## Computed band gap on the k-point mesh and formation energy for crystals that contain oxygen

The table below collects the band gap on the k-point mesh and formation energy for 7 crystals that contain oxygen, computed with PBE+U in VASP 6.6.1. Gaps under 0.1 eV are given as zero.

```
crystal     structure  gap on the k-point mesh (eV)  formation energy (eV/atom)
Gd4Ti3O12         R-3                           2.8                       −3.71
TaNi3Ag2O8       R-3m                           0.0                       −1.40
Mn2NiTeO6      P2_1/c                           1.5                       −1.71
Sr2TiMnO6       Fm-3m                           1.5                       −3.03
V3BiO4F6       I4/mmm                           1.3                       −2.58
NaCrAsO4          P-1                           1.3                       −1.94
Mg4V2O9         P-3c1                           2.2                       −2.77
```

There's a trend here: go to a higher formation energy and the band gap on the k-point mesh tends to be smaller. One exception is Mn2NiTeO6 against V3BiO4F6: Mn2NiTeO6 has the higher formation energy (−1.71 eV/atom against −2.58 eV/atom), yet its band gap on the k-point mesh is larger, 1.5 eV against 1.3 eV. Nothing in the table has a formation energy above that of TaNi3Ag2O8, −1.40 eV/atom, or below that of Gd4Ti3O12, −3.71 eV/atom.